We used VASP 6.6.1 with vdW-DF2 to calculate the shear modulus, Debye temperature and Poisson's ratio of 8 crystals of three elements. The table shows what came out.

```json
[
  {"crystal": "Si7GeC8 (F-43m)", "shear modulus (GPa)": 180, "elastic Debye temperature (K)": 1063.30, "Poisson's ratio": 0.1302},
  {"crystal": "Si7SnC8 (F-43m)", "shear modulus (GPa)": 162, "elastic Debye temperature (K)": 956.37, "Poisson's ratio": 0.1458},
  {"crystal": "Si7PbC8 (F-43m)", "shear modulus (GPa)": 150, "elastic Debye temperature (K)": 839.91, "Poisson's ratio": 0.1541},
  {"crystal": "MnCoF6 (R-3)", "shear modulus (GPa)": 32, "elastic Debye temperature (K)": 408.87, "Poisson's ratio": 0.1549},
  {"crystal": "MnNiF6 (R-3)", "shear modulus (GPa)": 36, "elastic Debye temperature (K)": 430.76, "Poisson's ratio": 0.1643},
  {"crystal": "Mg4SeO3 (Pm-3m)", "shear modulus (GPa)": 72, "elastic Debye temperature (K)": 628.59, "Poisson's ratio": 0.2093},
  {"crystal": "LiBS2 (I-42d)", "shear modulus (GPa)": 41, "elastic Debye temperature (K)": 571.58, "Poisson's ratio": 0.2513},
  {"crystal": "Ti2CoW (P4/mmm)", "shear modulus (GPa)": 55, "elastic Debye temperature (K)": 330.70, "Poisson's ratio": 0.3425}
]
```

Most of the time, the crystals whose Debye temperature is higher are also the ones whose shear modulus is higher. This does not hold for MnNiF6 and Ti2CoW, though: the Debye temperature of MnNiF6 is higher (430.76 K compared with 330.70 K), yet its shear modulus is lower than that of Ti2CoW (36 GPa compared with 55 GPa). Of all the crystals in the table, Si7GeC8 has the highest Debye temperature (1063.30 K) and Ti2CoW the lowest (330.70 K).